For 15 crystals that contain tin, the density, mean nearest-neighbour distance and minimum direct gap were calculated with PBE+D3(BJ), using GPAW 26.7.0, and are collected in the table that follows. The column of mean atomic masses is derived from the formulas and not from the calculations.

```
crystal,density (g/cm³),mean nearest-neighbour distance (Å),mean atomic mass (u),minimum direct gap (eV)
SnSiO4 (P6_3),3.0,1.69,35.1,3.08
Zn4SiSnO8 (F-43m),5.9,1.89,38.3,1.40
SnF4 (P2/c),4.4,1.97,38.9,3.60
SnO2 (P6_3mc),6.3,2.11,50.2,1.68
SnCl4 (C2/c),3.2,2.41,52.1,2.20
Zr2PtSnS8 (C2/m),5.0,2.47,62.7,0.90
HgSnS3 (R-3),6.1,2.50,83.1,0.63
GeSnSeS3 (P3m1),4.7,2.53,61.1,0.81
Pt2SnSe6 (C2/m),8.5,2.55,109.2,0.78
HfSn3S8 (C2/m),4.9,2.56,65.9,0.93
TiSn3Se4S4 (P3m1),5.1,2.60,70.7,0.32
Sn3Se2S4 (P-1),5.0,2.61,71.4,1.13
GeSn2Se6 (R-3),5.9,2.62,87.1,0.48
SnSeS (Pm),5.3,2.64,76.6,0.86
Sn2Se3S (Cm),5.7,2.66,84.4,0.84
```

Among these crystals, Sn2Se3S has the largest mean nearest-neighbour distance and SnSiO4 the smallest. On the whole, crystals with a higher mean atomic mass also have a larger mean nearest-neighbour distance. The tendency does not hold in every case. Compare Pt2SnSe6 and SnSeS: the former has the higher mean atomic mass (109.2 u against 76.6 u), but its mean nearest-neighbour distance is smaller (2.55 Å against 2.64 Å).

These calculations say nothing about whether all of the crystals can be made. Some are purely hypothetical and exist only on paper.